Table of minimum optical phonon frequency and density for crystals of space group P6_3mc

For 8 crystals of space group P6_3mc, the minimum optical phonon frequency and density were calculated with MACE-MPA-0+D3(BJ), using MACE 0.3.16, and are collected in the table below. The mean atomic mass is simply worked out from the formula, not obtained from the calculations.

```
crystal	mean atomic mass (u)	min. optical phonon at Γ (cm⁻¹)	density (g/cm³)
YAlCO	35.97	97.0	4.5
MgZnSe2	61.91	33.3	4.2
YInCO	57.93	47.7	6.0
MgS	28.18	59.7	2.1
YGaCO	46.66	68.0	5.8
NbGaC2	46.66	63.0	5.8
MoSeS	68.99	22.7	6.1
In2SeS	85.17	23.9	4.9
```

No crystal in the table has a minimum optical phonon frequency above that of YAlCO, which is 97.0 cm⁻¹, and none has one below that of MoSeS, which is 22.7 cm⁻¹. There is a general trend in the table. When the mean atomic mass is higher, the minimum optical phonon frequency is in most cases lower. The trend does not hold for YGaCO and MgS. Although YGaCO has the higher mean atomic mass, 46.66 u compared with 28.18 u, its minimum optical phonon frequency of 68.0 cm⁻¹ is higher than that of MgS, 59.7 cm⁻¹. If we take only the 3 crystals that contain selenium, the mean minimum optical phonon frequency is 26.6 cm⁻¹. The crystals outside this group give a mean of 67.1 cm⁻¹. Not all of these crystals are known to exist outside of calculations, and results of this kind do not decide whether they can be made.